With PBEsol in GPAW, the minimum direct gap, effective electron mass and density were calculated for 11 crystals of three elements. The table collects the results.

```
crystal	structure	minimum direct gap (eV)	electron mass (mₑ)	density (g/cm³)
TaCoSn	half-Heusler	1.520	1.23	11.641
LiTlI2	P4/mmm	1.847	0.49	6.116
MgIn2S4	spinel	1.740	0.38	4.090
TlPbBr3	Pnma	2.474	0.37	6.753
HfSiO4	P-4m2	2.211	0.33	7.531
Mg4Ta2Se9	P-3c1	0.433	0.25	5.684
Ge2SnN4	P2_1/m	1.174	0.18	5.494
HfGe5N8	R-3m	0.879	0.17	7.282
AlAuS2	I-42d	0.736	0.14	5.805
KZnP	P-6m2	0.941	0.14	3.151
NaCuS	P4/nmm	0.340	0.11	4.006
```

Sorting by minimum direct gap brings out a trend: the effective electron mass is mostly larger where the minimum direct gap is larger, even if not in every case. Not every pair follows this. TlPbBr3 has a larger minimum direct gap than TaCoSn, 2.474 eV against 1.520 eV, yet its effective electron mass is smaller: 0.37 mₑ against 1.23 mₑ.

KZnP and Mg4Ta2Se9 form a further exception. The minimum direct gap of KZnP, 0.941 eV, is larger than the 0.433 eV of Mg4Ta2Se9, whereas the effective electron mass of KZnP, 0.14 mₑ, is smaller than the 0.25 mₑ of Mg4Ta2Se9. The largest effective electron mass in the table belongs to TaCoSn, at 1.23 mₑ, and the smallest to NaCuS, at 0.11 mₑ.